**Calculated electron affinity, ionisation energy, surface energy and band gap of films with (110) faces**

In the table, 9 films with (110) faces appear with their electron affinity, ionisation energy, surface energy and band gap. Each value was calculated with PBEsol in VASP.

\begin{tabular}{lrrrrrr}
\hline
crystal & crystal structure & film & electron affinity (eV) & ionisation energy (eV) & surface energy (J/m²) & band gap (eV) \\
\hline
BN(110) & zinc blende & 14.0 Å & 4.31 & 6.71 & 3.2 & 2.402 \\
GeSnO4(110) & I4\_1md & 4.6 Å & 6.13 & 8.21 & 1.0 & 2.083 \\
CaYAsS(110) & P4/mmm & 11.4 Å & 3.74 & 3.99 & 0.7 & 0.250 \\
ZrTiO4(110) & Pmc2\_1 & 10.7 Å & 4.22 & 7.37 & 0.5 & 3.154 \\
InAlSb2(110) & I-42d & 4.5 Å & 3.79 & 4.99 & 0.5 & 1.207 \\
Cs2NaFeF6(110) & Fm-3m & 9.2 Å & 4.98 & 5.81 & 0.4 & 0.827 \\
PbTe(110) & rock salt & 18.2 Å & 4.08 & 4.72 & 0.4 & 0.638 \\
PbSnS2(110) & P4/mmm & 8.7 Å & 3.64 & 3.83 & 0.3 & 0.197 \\
CsF(110) & rock salt & 8.5 Å & 0.76 & 5.18 & 0.3 & 4.427 \\
\hline
\end{tabular}

On the whole, the ionisation energy was higher where the band gap was larger. One exception was CsF(110). Its band gap of 4.427 eV was larger than the 2.083 eV of GeSnO4(110), but its ionisation energy of 5.18 eV was lower than the 8.21 eV of GeSnO4(110).